## Crystals with the wurtzite structure and their computed lattice parameter c and Young's modulus

I calculated the lattice parameter c and Young's modulus of 12 crystals with the wurtzite structure with CHGNet 0.3.0, using the chgnet package, and put the results in the table below.

| crystal | c (Å) | Young's modulus (GPa) |
|---|---|---|
| AlN | 5.01 | 189 |
| GaN | 5.21 | 176 |
| ZnO | 5.28 | 90 |
| InN | 5.80 | 81 |
| ZnS | 6.32 | 61 |
| GaP | 6.37 | 46 |
| MgS | 6.53 | 37 |
| WN | 6.55 | 108 |
| ZnSe | 6.71 | 46 |
| AlAs | 6.72 | 34 |
| AlSb | 7.28 | 23 |
| GaSb | 7.35 | 18 |

Crystals with a larger lattice parameter c mostly have a lower Young's modulus, though not in every case. I'd point to WN and ZnS as one exception. The lattice parameter c is 6.55 Å for WN and 6.32 Å for ZnS, while the Young's modulus is 108 GPa for WN and 61 GPa for ZnS, so the Young's modulus of WN is higher despite its larger lattice parameter c.

Going down the group (ZnO 90 GPa, ZnS 61 GPa, ZnSe 46 GPa), the Young's modulus falls at every step. The lattice parameter c of MgS (6.53 Å) is very close to that of WN (6.55 Å). Their Young's modulus is not: I get 37 GPa and 108 GPa.